Computed minimum direct gaps across crystals that contain sulfur

The following table gathers 17 crystals that contain sulfur, together with their minimum direct gaps as calculated at the LDA level in SIESTA. All calculations start from structures that were relaxed with r2SCAN in a previous step. Unlike the other columns, the mean atomic mass was not calculated but simply follows from the formula of each crystal.

```json
[
  {"crystal": "Zn2CdHg3Se3S3 (P31m)", "mean atomic mass (u)": 98, "minimum direct gap (eV)": 0.1},
  {"crystal": "Zn3Cd3Te4S2 (Pm)", "mean atomic mass (u)": 92, "minimum direct gap (eV)": 0.1},
  {"crystal": "Cd2SeS (P3m1)", "mean atomic mass (u)": 84, "minimum direct gap (eV)": 0.5},
  {"crystal": "SnPb4TeS4 (R3m)", "mean atomic mass (u)": 120, "minimum direct gap (eV)": 0.3},
  {"crystal": "Ga2SeS (Pmn2_1)", "mean atomic mass (u)": 63, "minimum direct gap (eV)": 1.7},
  {"crystal": "RuS2 (Pnnm)", "mean atomic mass (u)": 55, "minimum direct gap (eV)": 1.6},
  {"crystal": "MgS2 (R-3m)", "mean atomic mass (u)": 29, "minimum direct gap (eV)": 0.9},
  {"crystal": "Na3SbS4 (I-43m)", "mean atomic mass (u)": 40, "minimum direct gap (eV)": 1.8},
  {"crystal": "ZnAg2SnS4 (I-42m)", "mean atomic mass (u)": 66, "minimum direct gap (eV)": 0.3},
  {"crystal": "GeSnSeS (R3m)", "mean atomic mass (u)": 76, "minimum direct gap (eV)": 0.4},
  {"crystal": "Zn5PbS6 (P3m1)", "mean atomic mass (u)": 61, "minimum direct gap (eV)": 1.0},
  {"crystal": "HfS2 (Pca2_1)", "mean atomic mass (u)": 81, "minimum direct gap (eV)": 1.3},
  {"crystal": "ZnCdSeS (Pmc2_1)", "mean atomic mass (u)": 72, "minimum direct gap (eV)": 0.9},
  {"crystal": "Mg2Zn2SeS3 (P3m1)", "mean atomic mass (u)": 44, "minimum direct gap (eV)": 1.9},
  {"crystal": "HfS2 (Fd-3m)", "mean atomic mass (u)": 81, "minimum direct gap (eV)": 0.4},
  {"crystal": "ZnAlGaS4 (I-4)", "mean atomic mass (u)": 41, "minimum direct gap (eV)": 2.9},
  {"crystal": "Mg3HgSe2S2 (P3m1)", "mean atomic mass (u)": 62, "minimum direct gap (eV)": 1.2}
]
```

A mean minimum direct gap of 0.3 eV is found for the 3 crystals that contain tin, against 1.2 eV for all the others. Crystals with a higher mean atomic mass tend to have a smaller minimum direct gap. Not every pair follows the trend. Compare Ga2SeS and MgS2: the mean atomic mass is 63 u for Ga2SeS and 29 u for MgS2, while the minimum direct gap is 1.7 eV and 0.9 eV, so here the minimum direct gap is larger for the crystal whose mean atomic mass is higher.